Below you'll find density and volume per atom for 8 crystals of space group P4_2/mnm. These are calculated values (LDA, run in VASP). The mean atomic mass column comes straight from the formula, not from the calculations.

```
crystal  mean atomic mass (u)  density (g/cm³)  volume per atom (Å³)
Ga3Ir                     100             9.79                 17.03
Zn3Ir                      97             9.54                 16.89
MgC2                       16             2.20                 12.18
ZnO                        41             5.67                 11.92
TaO2                       71            10.29                 11.45
WO2                        72            11.04                 10.82
TiO2                       27             4.38                 10.09
BN                         12             3.42                  6.02
```

- Of all the crystals listed, Ga3Ir has the largest volume per atom and BN the smallest volume per atom: 17.03 Å³ and 6.02 Å³, respectively.
- Crystals with a larger volume per atom mostly have a higher mean atomic mass as well, though not in every case.
- MgC2 and WO2 go against it. The volume per atom of MgC2 is larger than that of WO2 (12.18 Å³ and 10.82 Å³), but the mean atomic mass of MgC2 is lower: 16 u compared with 72 u.